Table of computed outward shift of the neighbours and maximum shift of a host atom for boron vacancies

The following table presents the outward shift of the neighbours and maximum shift of a host atom of 9 boron vacancies, as calculated with SevenNet-0 using SevenNet.

| crystal | crystal structure | defect | mean outward shift of neighbours (Å) | max. shift of a host atom (Å) |
|---|---|---|---|---|
| BaZnBO3F | P-6 | B vacancy, cell of 27 atoms | -0.18 | 1.21 |
| GaB6As | C2 | B vacancy (site 3 of 12), cell of 31 atoms | -0.07 | 0.30 |
| YB6 | Pm-3m | B vacancy, cell of 27 atoms | -0.05 | 0.27 |
| AlB3P4 | P-43m | B vacancy, cell of 31 atoms | -0.03 | 0.27 |
| FeNiB2 | P2_1/m | B vacancy (site 2 of 2), cell of 31 atoms | 0.00 | 0.08 |
| B3AsP2 | I-4m2 | B vacancy (next to 4 P), cell of 29 atoms | 0.01 | 0.02 |
| KZn2BBr2O3 | R32 | B vacancy, cell of 35 atoms | 0.07 | 0.11 |
| WB2 | P6_3/mmc | B vacancy (site 1 of 3), cell of 47 atoms | 0.08 | 0.08 |
| TaB | Cmcm | B vacancy, cell of 27 atoms | 0.09 | 0.10 |

The outward shift of the neighbours ranges from -0.18 Å for the B vacancy in BaZnBO3F to 0.09 Å for the B vacancy in TaB. The table shows a tendency for the outward shift of the neighbours to decrease as the maximum shift of a host atom increases, such that crystals with a larger maximum shift of a host atom mostly have a smaller outward shift of the neighbours. The B vacancy in TaB and the B vacancy in B3AsP2 do not follow the tendency. The maximum shift of a host atom is 0.10 Å for the B vacancy in TaB and 0.02 Å for the B vacancy in B3AsP2, so larger for the B vacancy in TaB, while the outward shift of the neighbours of the B vacancy in TaB (0.09 Å) is larger than that of the B vacancy in B3AsP2 (0.01 Å).